**Calculated net spin moment per atom, mean nearest-neighbour distance and band gap of crystals that contain oxygen**

The table lists net spin moment per atom, mean nearest-neighbour distance and band gap for 12 crystals that contain oxygen. All values were calculated with PBEsol+U in VASP. Limitation: the calculations do not establish that each crystal can be made. Some are purely hypothetical.

```
crystal    structure  net moment per atom (μB)  mean nearest-neighbour distance (Å)  band gap (eV)
CaLa2CrO6        R-3                      0.20                                 2.05            0.0
Ba2FePbO6      Fm-3m                      0.40                                 2.15            0.0
Mg2NiO3         Immm                      0.00                                 2.08            4.0
LuTiAl2O6     P4/mmm                      0.10                                 1.96            0.4
SrTi3O6       P4/mmm                      0.20                                 2.09            0.9
FeO             R-3m                      0.00                                 2.12            0.0
CaY2CrO6         R-3                      0.20                                 2.03            0.0
SrMnO3      P6_3/mmc                      0.60                                 2.07            1.6
NaGdO2      I4_1/amd                      1.75                                 2.32            3.6
NiO        rock salt                      1.00                                 2.06            2.3
BiFeO3           R3c                      0.00                                 2.03            2.2
CoO             R-3m                      0.00                                 2.08            0.0
```

In this table, the band gap does not follow the net spin moment per atom in any clear way.